### Computed surface energy and mean nearest-neighbour distance for films with (010) faces

All entries in the table come from PBEsol calculations in Quantum ESPRESSO 7.5 and give the surface energy and mean nearest-neighbour distance of 15 films with (010) faces.

| crystal | crystal structure | film | surface energy (J/m²) | mean nearest-neighbour distance (Å) |
|---|---|---|---|---|
| Li2TaNbO6(010) | Amm2 | 9.8 Å | 0.213 | 1.88 |
| Pb2TeSe(010) | Pmc2_1 | 22.6 Å | 0.259 | 2.97 |
| Si2As2O(010) | Cmc2_1 | 9.5 Å | 0.609 | 1.94 |
| RuWO4(010) | Cmmm | 3.4 Å | 0.908 | 1.94 |
| ZrTiO4(010) | Pc | 9.9 Å | 0.917 | 1.89 |
| Y3Ru(010) | Pnma | 9.1 Å | 1.099 | 2.75 |
| Na3In2CoO6(010) | C2/m | 14.1 Å | 1.304 | 2.08 |
| GaIn3N4(010) | Cm | 8.6 Å | 1.437 | 2.01 |
| ZrHfTiN3(010) | Imm2 | 4.4 Å | 1.624 | 2.15 |
| Zr2GaSb(010) | Amm2 | 5.8 Å | 1.873 | 2.75 |
| InAlN2(010) | Pna2_1 | 10.0 Å | 1.877 | 1.92 |
| TiVS2(010) | Pmc2_1 | 5.8 Å | 1.891 | 2.30 |
| CoNiGe2(010) | Pmc2_1 | 5.9 Å | 2.134 | 2.28 |
| TaNb2N3(010) | Cm | 8.8 Å | 3.307 | 2.14 |
| AlBN2(010) | Pmn2_1 | 20.2 Å | 5.664 | 1.64 |

Of all entries, AlBN2(010) has the highest surface energy, at 5.664 J/m², and Li2TaNbO6(010) the lowest surface energy, at 0.213 J/m². No clear trend connects surface energy with mean nearest-neighbour distance in this set.